The table below lists the mean nearest-neighbour distance, formation energy and Fermi velocity of 9 crystals that contain titanium, all of which I calculated with optB88-vdW in SIESTA 5.4.2.

```
crystal,structure,mean nearest-neighbour distance (Å),formation energy (eV/atom),mean Fermi velocity (×10⁵ m/s)
ZrTiN2,P4/mmm,2.222,-2.143,6.94
ZrTiCN,P4/mmm,2.242,-1.604,6.41
TiPt3,Cu3Au type,2.795,-0.876,2.51
TiGe2,I4/mmm,2.767,-0.180,4.13
TiGa,P4/mmm,2.813,-0.443,4.25
Ti2Co,antifluorite,2.502,-0.108,2.98
TiZnNi2,Pmmm,2.537,-0.424,3.18
TiCu2Mo,P4mm,2.617,0.090,2.18
Ti2Pd,I4/mmm,2.744,-0.478,3.96
```

I find the highest Fermi velocity for ZrTiN2 and the lowest for TiCu2Mo, at 6.94 ×10⁵ m/s and 2.18 ×10⁵ m/s respectively. Where one crystal has a higher formation energy than another, its Fermi velocity is usually lower. TiGe2 has a higher formation energy than TiPt3 (-0.180 eV/atom against -0.876 eV/atom), yet its Fermi velocity is higher: 4.13 ×10⁵ m/s against 2.51 ×10⁵ m/s.